## Calculated maximum shift of a host atom, outward shift of the neighbours and maximum gap near the Fermi level of point defects in crystals that contain selenium

The table below lists the maximum shift of a host atom, outward shift of the neighbours and maximum gap near the Fermi level of 10 point defects in crystals that contain selenium, as calculated with r2SCAN+D3(BJ) in VASP 6.6.1.

```
crystal	crystal structure	defect	max. shift of a host atom (Å)	mean outward shift of neighbours (Å)	max. gap near the Fermi level (eV)
GaInSe2	R3m	Ga vacancy, cell of 27 atoms	1.2	-0.5	0.99
Sn4SeS7	Cm	Sn vacancy (site 1 of 4), cell of 23 atoms	1.2	-0.2	0.97
SnSeS	P6_3mc	Sn vacancy, cell of 23 atoms	1.1	0.0	0.93
Ga2TeSe	P6_3mc	Se-on-Te antisite, cell of 32 atoms	0.1	-0.1	0.87
In2TeSe	R3m	Te vacancy, cell of 27 atoms	0.5	-0.4	0.74
WMoSe4	P-6m2	Se vacancy (next to 3 W), cell of 23 atoms	0.1	-0.1	0.67
Ga2SeS	P-6m2	S-on-Ga antisite (next to 1 Ga and 3 Se), cell of 32 atoms	0.8	0.2	0.63
TiSnSeS3	P3m1	Se-on-Sn antisite, cell of 24 atoms	0.0	0.0	0.51
BiSb3Se6	R3m	Sb vacancy (site 2 of 3), cell of 29 atoms	0.3	0.0	0.38
W2Mo2Se7S	Pm	Mo vacancy (next to 6 Se), cell of 23 atoms	0.5	0.0	0.20
```

The maximum gap near the Fermi level tends to decrease as the outward shift of the neighbours increases. Crystals whose outward shift of the neighbours is larger mostly show a smaller maximum gap near the Fermi level. One exception is the Sn vacancy in SnSeS, compared with the Se vacancy in WMoSe4. Although the outward shift of the neighbours of the Sn vacancy in SnSeS is larger (0.0 Å against −0.1 Å), its maximum gap near the Fermi level (0.93 eV) is larger than that of the Se vacancy in WMoSe4 (0.67 eV). At 0.99 eV, the maximum gap near the Fermi level of the Ga vacancy in GaInSe2 is the largest in this set. That of the Mo vacancy in W2Mo2Se7S, at 0.20 eV, is the smallest.